Below you will find minimum direct gap, electron affinity and ionisation energy of 7 films that contain magnesium. The numbers come from WC calculations run in SIESTA. The geometries were taken as relaxed with r2SCAN, a different method from the one used for these results.

| crystal | crystal structure | film | minimum direct gap (eV) | electron affinity (eV) | ionisation energy (eV) |
|---|---|---|---|---|---|
| MgHgTe2(11-20) | R3m | 9.2 Å | 1.541 | 3.89 | 5.43 |
| Mg4ZnO5(100) | C2/m | 12.9 Å | 0.279 | 3.80 | 4.07 |
| MgCd2S3(100) | Pmn2_1 | 6.1 Å | 2.374 | 3.64 | 6.01 |
| Mg2SnS3(10-10) | P-3m1 | 6.6 Å | 2.288 | 3.56 | 5.71 |
| MgZn4Te5(11-20) | R3m | 4.3 Å | 2.316 | 3.20 | 5.52 |
| MgZnO2(010) | Pmc2_1 | 11.2 Å | 1.870 | 3.16 | 5.03 |
| MgTi2O5(001) | Cmcm | 5.0 Å | 3.009 | 3.12 | 5.80 |

In most cases a higher ionisation energy goes along with a larger minimum direct gap. Compare MgHgTe2(11-20) with MgZnO2(010): MgHgTe2(11-20) has the higher ionisation energy, 5.43 eV against 5.03 eV, and still its minimum direct gap is smaller, 1.541 eV against 1.870 eV. The ionisation energy is highest for MgCd2S3(100), at 6.01 eV, and lowest for Mg4ZnO5(100), at 4.07 eV. Averaged over the 3 crystals that contain zinc, the ionisation energy is 4.87 eV. The others average 5.74 eV.